## Table of Young's modulus and density of states near the Fermi level for crystals of the CsCl type

This table covers 6 crystals of the CsCl type. For each of them it gives the Young's modulus and density of states near the Fermi level. The values come from RPBE calculations run in VASP.

| crystal | Young's modulus (GPa) | DOS within 0.2 eV of the Fermi level (states/eV per atom) |
|---|---|---|
| ZnAu | 50 | 0.2 |
| ZnCu | 83 | 0.3 |
| AlCo | 261 | 0.4 |
| AlRu | 266 | 0.8 |
| TiRu | 267 | 0.3 |
| RuSi | 273 | 0.1 |

No clear tendency links the Young's modulus to the density of states near the Fermi level here.